# Crystals that contain tin: band gap and effective electron mass

This section collects band gap and effective electron mass for 13 crystals that contain tin. The values are results of PBE calculations carried out with SIESTA. The geometries were taken from an earlier relaxation with PBEsol. Only the mean atomic mass is not a calculated quantity here. It is fixed by the formula.

| crystal | mean atomic mass (u) | band gap (eV) | electron mass (mₑ) |
|---|---|---|---|
| Sn3N4 (I-43d) | 58.9 | 0.5 | 0.13 |
| CdSnO3 (R32) | 55.8 | 0.5 | 0.15 |
| ZrSn3S8 (R-3m) | 58.7 | 0.6 | 0.43 |
| Si7SnC8 (P3m1) | 25.7 | 0.8 | 0.39 |
| BaSn2PbO6 (Amm2) | 67.8 | 0.8 | 0.22 |
| HfGeSn2O8 (Pmmm) | 51.4 | 1.1 | 0.24 |
| La2CdSnO6 (P2_1/c) | 60.5 | 1.4 | 0.62 |
| SnCO4 (C2/m) | 32.5 | 1.4 | 0.54 |
| ZnSnO3 (C2/m) | 46.4 | 1.8 | 0.25 |
| Si2GeSnO8 (P3m1) | 31.3 | 3.1 | 0.68 |
| Hf3Si2Ge2SnO16 (P1) | 46.3 | 3.7 | 1.22 |
| Sr2ZrSnO6 (I4/m) | 48.1 | 4.0 | 0.50 |
| Ca3Hf4SnO12 (Im-3) | 57.2 | 4.2 | 0.64 |

The band gap and the effective electron mass tend to rise together: a larger band gap usually comes with a larger effective electron mass. An exception is found in HfGeSn2O8 and ZrSn3S8. The band gap is 1.1 eV for HfGeSn2O8 and 0.6 eV for ZrSn3S8, so HfGeSn2O8 has the larger band gap, while its effective electron mass, 0.24 mₑ, is smaller than that of ZrSn3S8, 0.43 mₑ. The comparison of Sr2ZrSnO6 with La2CdSnO6 also runs against the tendency. Although the band gap of Sr2ZrSnO6 is larger (4.0 eV against 1.4 eV), its effective electron mass of 0.50 mₑ is smaller than the 0.62 mₑ found for La2CdSnO6. Among the entries, 3 contain silicon. Their mean effective electron mass is 0.76 mₑ, compared with 0.37 mₑ for the rest. At the upper end of the effective electron mass column stands Hf3Si2Ge2SnO16 with 1.22 mₑ. At the lower end stands Sn3N4 with 0.13 mₑ.

As is usual for PBE, the calculated band gaps are likely smaller than measured ones.